Calculated transverse speed of sound, longitudinal speed of sound and Poisson's ratio for crystals that contain aluminium

Using the unnamed code at the r2SCAN+SOC level, we have calculated the transverse speed of sound, longitudinal speed of sound and Poisson's ratio of 7 crystals that contain aluminium, and the table below sets them side by side. The mean atomic mass in the table is not a result of the calculations but follows directly from the formula.

| crystal | structure | transverse speed of sound (km/s) | longitudinal speed of sound (km/s) | Poisson's ratio | mean atomic mass (u) |
|---|---|---|---|---|---|
| Al4PN3 | P-43m | 5.69 | 9.88 | 0.2523 | 22.6 |
| AlIn3N4 | Pm | 3.31 | 6.26 | 0.3063 | 53.4 |
| Y2Al5In | I4/mmm | 3.83 | 6.08 | 0.1719 | 53.4 |
| AlIn2Sb3 | P-3m1 | 1.66 | 3.54 | 0.3599 | 103.7 |
| AlRu | CsCl type | 3.84 | 6.87 | 0.2734 | 64.0 |
| Al4SbAsP2 | R3m | 3.65 | 6.37 | 0.2557 | 45.8 |
| Al2Mo | P6/mmm | 3.74 | 6.97 | 0.2983 | 50.0 |

We can see a general tendency here: where the transverse speed of sound is higher, the longitudinal speed of sound is mostly higher as well. Y2Al5In is one case that doesn't fit. Its transverse speed of sound of 3.83 km/s is higher than the 3.65 km/s of Al4SbAsP2. Its longitudinal speed of sound of 6.08 km/s is lower than the 6.37 km/s of Al4SbAsP2. Splitting the table into the 3 crystals that contain indium and those that do not, we find mean values of the longitudinal speed of sound of 5.29 km/s and 7.52 km/s respectively. The longitudinal speed of sound ranges from 3.54 km/s for AlIn2Sb3 up to 9.88 km/s for Al4PN3.